We have now calculated the distance to the site's neighbours and change in volume per atom for 8 point defects in crystals that contain nickel, using SevenNet-l3i5 in SevenNet 0.13.0, and the results are collected in the table.

```
crystal     crystal structure                                            defect  mean distance to neighbours (Å)  change in volume (%)
SrHfNi2Bi2                R3m                                          12.5% Al                           2.8414                 3.772
NiAgAuPd                   Cm                                          16.7% Cu                           2.7716                −0.969
Al5Ni2Ru3                P2/m                                          16.7% Mn                           2.7534                −0.305
NiMo                   P4/mmm  6.25% W, +1.6% biaxial strain in the (001) plane                           2.6553                 0.068
Al4Ni3Cu               P4/mmm                        Li-doped, cell of 32 atoms                           2.6186                 1.234
Fe2Co3Ni3                Fmmm                                          16.7% Al                           2.5399                 1.956
AlNi                   P4/mmm   12.5% Fe, −1% biaxial strain in the (001) plane                           2.4740                −0.268
CoNiSi4                  Pmmn                        Ru-doped, cell of 24 atoms                           2.4265                 2.377
```

Of the crystals in the table, SrHfNi2Bi2 with 12.5% Al has the largest distance to the site's neighbours, at 2.8414 Å, and Ru-doped CoNiSi4 the smallest, at 2.4265 Å. We see no clear relation between the distance to the site's neighbours and the change in volume per atom in this table.